**Results: volume per atom and formation energy of crystals of four elements**

All 9 crystals of four elements in the table were calculated in CP2K with LDA, and the volume per atom and formation energy given are the resulting values.

```json
[
  {"crystal": "ZnCd2HgTe4", "structure": "Pm", "volume per atom (Å³)": 32.00, "formation energy (eV/atom)": -0.309},
  {"crystal": "MnBiSbTe4", "structure": "R3m", "volume per atom (Å³)": 29.50, "formation energy (eV/atom)": -0.096},
  {"crystal": "GaTlTeSe", "structure": "P-6m2", "volume per atom (Å³)": 29.48, "formation energy (eV/atom)": -0.245},
  {"crystal": "GaInSbAs", "structure": "Cm", "volume per atom (Å³)": 27.78, "formation energy (eV/atom)": -0.158},
  {"crystal": "VBiAs2Br2", "structure": "Pmm2", "volume per atom (Å³)": 25.39, "formation energy (eV/atom)": -0.381},
  {"crystal": "Zn2Sn2SeS3", "structure": "P3m1", "volume per atom (Å³)": 25.07, "formation energy (eV/atom)": -0.501},
  {"crystal": "ScGaIn2N4", "structure": "P3m1", "volume per atom (Å³)": 13.89, "formation energy (eV/atom)": -0.753},
  {"crystal": "ScGaInN3", "structure": "P2_1", "volume per atom (Å³)": 13.31, "formation energy (eV/atom)": -0.992},
  {"crystal": "Na4SeSO8", "structure": "F222", "volume per atom (Å³)": 12.61, "formation energy (eV/atom)": -1.759}
]
```

The volume per atom is largest for ZnCd2HgTe4 and smallest for Na4SeSO8, at 32.00 Å³ and 12.61 Å³ respectively. Crystals with a higher formation energy mostly show a larger volume per atom as well, with some exceptions. Comparing GaInSbAs and ZnCd2HgTe4 shows an exception. The formation energy is higher for GaInSbAs (-0.158 eV/atom) than for ZnCd2HgTe4 (-0.309 eV/atom). The volume per atom, however, is smaller for GaInSbAs (27.78 Å³) than for ZnCd2HgTe4 (32.00 Å³). Averaged over the 3 entries that contain tellurium, the volume per atom comes to 30.33 Å³, against 19.68 Å³ for the remaining crystals.